Calculated density of states near the Fermi level and net spin moment per atom of crystals that contain vanadium

Using r2SCAN as implemented in VASP, the density of states near the Fermi level and net spin moment per atom of 10 crystals that contain vanadium were calculated. The results are shown below.

| crystal | structure | DOS within 0.2 eV of the Fermi level (states/eV per atom) | net moment per atom (μB) |
|---|---|---|---|
| VFeO3 | R3c | 0.886 | 1.16 |
| V3Pd3Pt2Ge2 | P3m1 | 0.811 | 0.72 |
| V3Si | P6_3/mmc | 0.804 | 0.27 |
| VAu3 | Cu3Au type | 0.755 | 0.89 |
| VHO2 | Cmcm | 0.430 | 0.50 |
| Nb2VN3 | Immm | 0.390 | 0.28 |
| BaVO3 | cubic perovskite | 0.305 | 0.20 |
| Zr2HfVN4 | C2/m | 0.204 | 0.21 |
| VAg2PbO4 | P-6m2 | 0.172 | 0.12 |
| HfVO4 | P4/mmm | 0.135 | 0.17 |

At 1.16 μB, the net spin moment per atom of VFeO3 is the largest listed here. The smallest value, 0.12 μB, is that of VAg2PbO4. In general, the net spin moment per atom tends to be larger where the density of states near the Fermi level is higher, though not in every case. V3Si goes against this trend. Its density of states near the Fermi level is higher than that of VHO2, 0.804 states/eV per atom against 0.430 states/eV per atom. Yet its net spin moment per atom is smaller, 0.27 μB against 0.50 μB. A similar density of states near the Fermi level does not mean a similar net spin moment per atom here: V3Pd3Pt2Ge2 and V3Si have densities of states near the Fermi level of 0.811 states/eV per atom and 0.804 states/eV per atom, but net spin moments per atom of 0.72 μB and 0.27 μB. Calculations of this kind do not show whether all of these crystals can be made, and some of them exist only on paper.